The table lists volume per atom and density for 9 crystals of space group P4/mmm that contain oxygen, calculated with PBE in GPAW. Because PBE usually gives slightly larger volumes than measured, the densities it yields are usually slightly too low. Whether every crystal considered here can be made is not something these calculations can establish, and some exist only on paper.

```
crystal     volume per atom (Å³)  density (g/cm³)
Ba2ZrHfO6                  15.02            7.080
HfSnSO2                    17.61            6.811
RbZr2BiO6                  14.42            6.595
KScHf2O6                   13.63            6.543
BaSr2Sn3O9                 14.04            6.407
SrCaNb2O6                  13.13            5.177
KScNb2O6                   12.75            4.766
KScZr2O6                   13.66            4.405
KScTi2O6                   11.56            3.960
```

The highest density in the table belongs to Ba2ZrHfO6 (7.080 g/cm³), the lowest to KScTi2O6 (3.960 g/cm³). In most pairs of crystals, the one with the higher density also has the larger volume per atom.

A departure from this pattern is seen for SrCaNb2O6 and KScZr2O6. Their densities are 5.177 g/cm³ and 4.405 g/cm³, so SrCaNb2O6 has the higher density, but the volumes per atom are 13.13 Å³ and 13.66 Å³, so the volume per atom of SrCaNb2O6 is smaller. The density of a crystal follows from two quantities: the mean atomic mass and the volume per atom. Dividing the first, in u, by the second, in Å³, and multiplying by 1.6605 yields the density in g/cm³. In the series KScTi2O6 3.960 g/cm³, KScZr2O6 4.405 g/cm³, KScHf2O6 6.543 g/cm³, only one element changes, moving down a group of the periodic table, and the density rises at each step. Separating the table into crystals that contain hafnium and those that do not gives mean densities of 6.811 g/cm³ for the 3 in the first group and 5.218 g/cm³ for the rest.